## A table of electron affinity, ionisation energy and band gap for films that contain selenium

Calculations with LDA in VASP supply the electron affinity, ionisation energy and band gap of 12 films that contain selenium, which the following table sets side by side. The structures come from an earlier relaxation with PBEsol.

| crystal | crystal structure | film | electron affinity (eV) | ionisation energy (eV) | band gap (eV) |
|---|---|---|---|---|---|
| Ge3TeSeS(010) | Cm | 4.0 Å | 4.2 | 5.1 | 0.909 |
| ZnSe(10-10) | wurtzite | 10.4 Å | 4.2 | 5.8 | 1.607 |
| Pb5SeS4(010) | Immm | 8.9 Å | 3.9 | 4.6 | 0.729 |
| Cd5Te4Se(010) | R3m | 4.5 Å | 3.7 | 5.6 | 1.862 |
| Cd5Se2S3(11-20) | R3m | 8.4 Å | 4.6 | 6.1 | 1.437 |
| MgZnSe2(11-20) | P3m1 | 8.2 Å | 3.9 | 6.2 | 2.296 |
| CdHgTeSe(11-20) | P3m1 | 6.7 Å | 4.5 | 5.7 | 1.201 |
| Bi2SeO2(101) | I4/mmm | 3.7 Å | 3.7 | 5.4 | 1.677 |
| HgSe(10-10) | P3_121 | 6.1 Å | 4.8 | 5.5 | 0.703 |
| Zn3SeS2(100) | Imm2 | 7.7 Å | 3.9 | 6.1 | 2.182 |
| AgAuSe2(010) | – | 8 Å, Ag at the surface | 4.6 | 4.8 | 0.178 |
| ScBSe3(100) | I-4m2 | 3.6 Å | 4.9 | 5.3 | 0.418 |

The band gap ranges from 0.178 eV for AgAuSe2(010) up to 2.296 eV for MgZnSe2(11-20). Crystals with a higher ionisation energy mostly have a larger band gap as well.

With an ionisation energy of 6.1 eV, Cd5Se2S3(11-20) outranks Cd5Te4Se(010) at 5.6 eV. Its band gap, however, comes out smaller: 1.437 eV for Cd5Se2S3(11-20) against 1.862 eV for Cd5Te4Se(010). CdHgTeSe(11-20) and Bi2SeO2(101) break the pattern too. CdHgTeSe(11-20) has the higher ionisation energy, 5.7 eV against 5.4 eV, yet its band gap of 1.201 eV is smaller than the 1.677 eV of Bi2SeO2(101). The 3 crystals that contain zinc have a mean band gap of 2.028 eV, while the others average 1.013 eV.